The table lists 7 crystals that contain molybdenum with their elastic constant C11 and mean nearest-neighbour distance, calculated with rVV10 in the unnamed code.

\begin{tabular}{lrrr}
\hline
crystal & structure & C11 (GPa) & mean nearest-neighbour distance (Å) \\
\hline
MoS2 & P6\_3/mmc & 206 & 2.435 \\
WMoS4 & P-3m1 & 216 & 2.438 \\
W3MoS8 & P-6m2 & 222 & 2.439 \\
NbReMo2S8 & P-6m2 & 151 & 2.449 \\
HfMoS4 & P-6m2 & 160 & 2.511 \\
MoSe2 & P6\_3/mmc & 161 & 2.569 \\
WMoTe4 & P-3m1 & 117 & 2.767 \\
\hline
\end{tabular}

Crystals with a larger mean nearest-neighbour distance mostly have a lower elastic constant C11. W3MoS8 and MoS2 go against this tendency: W3MoS8 has the larger mean nearest-neighbour distance (2.439 Å against 2.435 Å), yet its elastic constant C11, 222 GPa, is higher than that of MoS2, 206 GPa. Another exception is MoSe2 compared with NbReMo2S8. Although MoSe2 has the larger mean nearest-neighbour distance, 2.569 Å against 2.449 Å for NbReMo2S8, it has a higher elastic constant C11: 161 GPa against 151 GPa. With mean nearest-neighbour distances of 2.439 Å and 2.449 Å, W3MoS8 and NbReMo2S8 are almost equal in this respect. Their elastic constants C11, 222 GPa and 151 GPa, are not. The mean nearest-neighbour distance ranges from 2.435 Å for MoS2 to 2.767 Å for WMoTe4.